# Maximum zone-centre phonon frequency without LO shift and mean nearest-neighbour distance of crystals of two elements from calculation

We calculated the maximum zone-centre phonon frequency without LO shift and mean nearest-neighbour distance of 9 crystals of two elements with PW91 in VASP. The results are collected in the table. Mean atomic masses are obtained from the chemical formula, not from the calculations.

```
crystal,structure,"max. phonon at Γ, no LO shift (cm⁻¹)",mean atomic mass (u),mean nearest-neighbour distance (Å)
Na2Te,antifluorite,158,58,3.1738
GeSn3,P-4m2,197,107,2.7619
SnAs,rock salt,80,97,2.9054
CoSi2,fluorite,327,38,2.3232
LaB2,I4/mmm,1093,54,1.9314
Cu2O,Pn-3m,614,48,1.8641
CoPt,CsCl type,191,127,2.6119
Si3Ge,P3m1,479,39,2.3866
RuSi,CsCl type,210,65,2.5499
```

In general, the mean nearest-neighbour distance is smaller where the maximum zone-centre phonon frequency without LO shift is higher. The tendency fails for Na2Te and SnAs. Although Na2Te has the higher maximum zone-centre phonon frequency without LO shift, 158 cm⁻¹ against 80 cm⁻¹, its mean nearest-neighbour distance of 3.1738 Å is larger than the 2.9054 Å of SnAs.